# Comparing Poisson's ratio, longitudinal speed of sound, bulk modulus and elastic constant C44 across crystals that contain silicon

Below, the table shows the Poisson's ratio, longitudinal speed of sound, bulk modulus and elastic constant C44 of 7 crystals that contain silicon, as we calculate them with MACE-MPA-0+D3(BJ) in MACE.

| crystal | Poisson's ratio | longitudinal speed of sound (km/s) | bulk modulus (GPa) | C44 (GPa) |
|---|---|---|---|---|
| ZrSiSe (P4/nmm) | 0.19 | 6.5 | 129.8 | 100.4 |
| ZrSiTe (P4/nmm) | 0.21 | 5.6 | 106.5 | 81.1 |
| Be2SiGeP4 (I-4) | 0.27 | 7.5 | 99.5 | 74.6 |
| LuNbSi2O8 (I-4m2) | 0.31 | 7.7 | 210.8 | 88.0 |
| ScNbSi2O8 (I-4m2) | 0.31 | 8.9 | 210.2 | 83.4 |
| Si3Pb3N8 (P-6) | 0.32 | 4.1 | 77.9 | 28.1 |
| ZrSiO4 (F-43m) | 0.43 | 7.5 | 99.8 | 19.2 |

Most crystals follow one pattern here: the higher the longitudinal speed of sound, the higher the bulk modulus. Be2SiGeP4 does not follow this trend. Its longitudinal speed of sound is higher than that of ZrSiTe (7.5 km/s against 5.6 km/s), but its bulk modulus is lower (99.5 GPa against 106.5 GPa).